The following table gives calculated bulk modulus, Young's modulus, transverse speed of sound and Poisson's ratio for 14 crystals of three elements. The calculations used PET-OMAD-S and were carried out in UPET.

| crystal | structure | bulk modulus (GPa) | Young's modulus (GPa) | transverse speed of sound (km/s) | Poisson's ratio |
|---|---|---|---|---|---|
| Hg3PbSe4 | P-43m | 44.8 | 15.14 | 0.84 | 0.444 |
| Zn3Cu2Au7 | P-62m | 141.4 | 72.61 | 1.30 | 0.414 |
| K4I3Cl | Pm-3m | 13.7 | 16.67 | 1.48 | 0.298 |
| ZnCd2Te3 | I-4m2 | 42.7 | 44.31 | 1.70 | 0.327 |
| LiIn2Ir | Heusler | 109.8 | 101.88 | 1.89 | 0.345 |
| Zn2HgS3 | P3m1 | 68.2 | 69.06 | 2.15 | 0.331 |
| LiCoSe2 | R-3m | 58.8 | 80.37 | 2.34 | 0.272 |
| Na4IF3 | Pm-3m | 28.6 | 41.09 | 2.38 | 0.261 |
| GaB2Sb3 | P3m1 | 77.5 | 101.08 | 2.55 | 0.282 |
| TaNbP2 | Pm | 163.9 | 147.37 | 2.62 | 0.350 |
| GaBAs2 | R3m | 87.8 | 133.28 | 3.17 | 0.247 |
| Hf4CN3 | Pm-3m | 260.2 | 419.02 | 3.51 | 0.232 |
| Hf2NbC3 | I4/mmm | 247.2 | 405.35 | 3.81 | 0.227 |
| Hf2TiC3 | P-3m1 | 229.6 | 404.28 | 3.97 | 0.206 |

In most rows, a higher Poisson's ratio is paired with a lower transverse speed of sound. Treat this as a tendency, not a rule. TaNbP2 and K4I3Cl go against this tendency. The Poisson's ratio of TaNbP2 (0.350) is higher than that of K4I3Cl (0.298), yet its transverse speed of sound (2.62 km/s) is higher than the transverse speed of sound of K4I3Cl (1.48 km/s).